# Computed maximum atomic spin moment, formation energy, volume per atom and density for crystals of space group I4/m

All entries are calculated values: the maximum atomic spin moment, formation energy, volume per atom and density of 8 crystals of space group I4/m, computed with PBEsol using VASP 6.6.1.

```
crystal,max. spin moment of an atom (μB),formation energy (eV/atom),volume per atom (Å³),density (g/cm³)
Co2NiPt12,1.961,-0.031,14.2,19.562
CoNi4,1.705,-0.002,10.4,9.411
CuPb2TeO6,0.573,-1.040,12.9,9.043
Ba2CuWO6,0.545,-2.355,13.2,7.752
Zr4CrN5,2.608,-1.631,11.3,7.150
Ca2HfRuO6,1.385,-2.670,12.0,6.311
Ba2CuMoSe6,1.059,-0.892,25.2,5.981
Sr2TiRuO6,1.328,-2.621,11.8,5.889
```

No crystal in the table exceeds the density of Co2NiPt12 (19.562 g/cm³), and none falls below that of Sr2TiRuO6 (5.889 g/cm³). A higher density is, for most entries, accompanied by a higher formation energy. Ba2CuWO6 and Ba2CuMoSe6 run counter to this tendency. With 7.752 g/cm³, Ba2CuWO6 has a higher density than Ba2CuMoSe6 with 5.981 g/cm³, but a lower formation energy: -2.355 eV/atom compared with -0.892 eV/atom. For Ba2CuMoSe6 and Sr2TiRuO6, the density is almost the same (5.981 g/cm³ versus 5.889 g/cm³), whereas the formation energy differs clearly (-0.892 eV/atom versus -2.621 eV/atom). Not all of these crystals are necessarily makeable, and calculations of this kind do not decide the matter. Some exist only on paper.